# Table of effective electron mass, mean nearest-neighbour distance and effective hole mass for crystals that contain hydrogen

Below are the effective electron mass, mean nearest-neighbour distance and effective hole mass of 9 crystals that contain hydrogen. All values come from r2SCAN+D3(BJ) calculations run in the unnamed plane-wave code.

| crystal | structure | electron mass (mₑ) | mean nearest-neighbour distance (Å) | hole mass (mₑ) |
|---|---|---|---|---|
| Te2H16C11 | P-1 | 2.35 | 1.2016 | 1.1 |
| H4SeCN2 | Pnma | 1.43 | 1.1612 | 1.1 |
| H4SeCN2 | Pmc2_1 | 2.10 | 1.1614 | 1.1 |
| HgH4C3Br2N | P-1 | 1.40 | 1.5163 | 1.2 |
| H2Se6C7 | P-1 | 2.24 | 1.4935 | 1.3 |
| HgH4C3NCl2 | P-1 | 1.85 | 1.4826 | 1.4 |
| TeH8C13 | P2/c | 6.74 | 1.1998 | 2.2 |
| H4CSN2 | P-42_1m | 1.76 | 1.1412 | 2.2 |
| H8Se3C16 | P2_12_12_1 | 3.08 | 1.2591 | 3.8 |

Within this table, the effective hole mass does not follow the mean nearest-neighbour distance in any clear way.